Here the calculated extinction coefficient at 193 nm and extinction coefficient at 589 nm are shown for 6 crystals of space group P4/mmm. The values come from mTASK calculations carried out in VASP 6.6.1. The crystal structures used here were relaxed beforehand with r2SCAN.

```
crystal    extinction coefficient at 193 nm  extinction coefficient at 589 nm
SrCaSn2O6                             0.180                             0.000
SrCaRu2O6                             0.992                             0.435
CaMg2AsN                              1.856                             0.216
CaMg2PN                               1.879                             0.153
CaMg2BiN                              2.154                             0.484
CaMg2SbN                              2.246                             0.448
```

The two ends of the extinction coefficient at 193 nm column are CaMg2SbN, whose value of 2.246 is the highest, and SrCaSn2O6, whose value of 0.180 is the lowest. As a general tendency, the extinction coefficient at 589 nm and the extinction coefficient at 193 nm rise together: crystals whose extinction coefficient at 589 nm is higher usually have a higher extinction coefficient at 193 nm. This does not hold for SrCaRu2O6 and CaMg2PN. Although SrCaRu2O6 has the higher extinction coefficient at 589 nm of the two (0.435 against 0.153), its extinction coefficient at 193 nm is lower, at 0.992 against 1.879. No steady trend in the extinction coefficient at 193 nm is seen in the series CaMg2PN 1.879, CaMg2AsN 1.856, CaMg2SbN 2.246, CaMg2BiN 2.154, even though only one element is replaced by the next one down its group.